Here 13 sheets that contain hafnium are listed with electron affinity and minimum direct gap. These values were calculated in GPAW with HSE06@PBE. These calculations start from structures relaxed with r2SCAN+D3(BJ).

```
crystal             form  electron affinity (eV)  minimum direct gap (eV)
HfPt2S6         2 layers                    4.51                     2.31
HfSe2           3 layers                    4.66                     2.39
ZrHf2Se6        2 layers                    4.67                     1.49
Hf4Se3S5    single layer                    4.68                     1.84
ZrHf3Se8        2 layers                    4.69                     1.34
Hf3SeS5         2 layers                    4.73                     2.53
ZrHf2Se2S4      2 layers                    4.73                     1.91
Zr2HfSe6        3 layers                    4.73                     2.09
ZrHfS4      single layer                    4.74                     2.23
HfS2            2 layers                    4.76                     3.06
Hf2Se3S         3 layers                    4.77                     1.45
ZrHf3Se3S5  single layer                    4.79                     1.74
HfPtS4      single layer                    4.95                     2.07
```

The minimum direct gap ranges from 1.34 eV for ZrHf3Se8 to 3.06 eV for HfS2. In this table the electron affinity and the minimum direct gap show no clear relation.